### Distance to the site's neighbours and density of states near the Fermi level across gallium-doped crystals that contain carbon

For 8 gallium-doped crystals that contain carbon, we calculated the distance to the site's neighbours and density of states near the Fermi level. The calculations used PBEsol and were carried out in VASP.

| crystal | crystal structure | defect | mean distance to neighbours (Å) | DOS within 0.4 eV of the Fermi level (states/eV per atom) |
|---|---|---|---|---|
| Hf2SnC | P6_3/mmc | Ga-doped, cell of 32 atoms | 3.148 | 0.330 |
| Cr2AlC | P6_3/mmc | Ga-doped, cell of 32 atoms | 2.721 | 0.845 |
| Si2GeC | P3m1 | Ga-doped, cell of 36 atoms | 2.183 | 0.195 |
| Si5Ge2C3 | Cm | Ga-doped, cell of 30 atoms | 2.086 | 0.179 |
| NbSiC2 | R3m | Ga-doped, cell of 28 atoms | 2.072 | 0.371 |
| Si3GeC2 | I-4m2 | Ga-doped, cell of 30 atoms | 2.065 | 0.182 |
| NbSi3C4 | P3m1 | Ga-doped, cell of 32 atoms | 2.008 | 0.155 |
| Si3Ge2C | P3m1 | Ga-doped, cell of 24 atoms | 1.998 | 0.168 |

Of all the crystals here, Ga-doped Cr2AlC has the highest density of states near the Fermi level, at 0.845 states/eV per atom. Ga-doped NbSi3C4 has the lowest, at 0.155 states/eV per atom. Crystals with a larger distance to the site's neighbours tend to have a higher density of states near the Fermi level as well. The tendency does not hold for Ga-doped Si2GeC and Ga-doped NbSiC2. Of the two, Ga-doped Si2GeC has the larger distance to the site's neighbours, at 2.183 Å compared with 2.072 Å. But its density of states near the Fermi level of 0.195 states/eV per atom is lower than the 0.371 states/eV per atom of Ga-doped NbSiC2. The mean density of states near the Fermi level comes to 0.181 states/eV per atom for the 4 crystals that contain germanium. It comes to 0.425 states/eV per atom for all the others.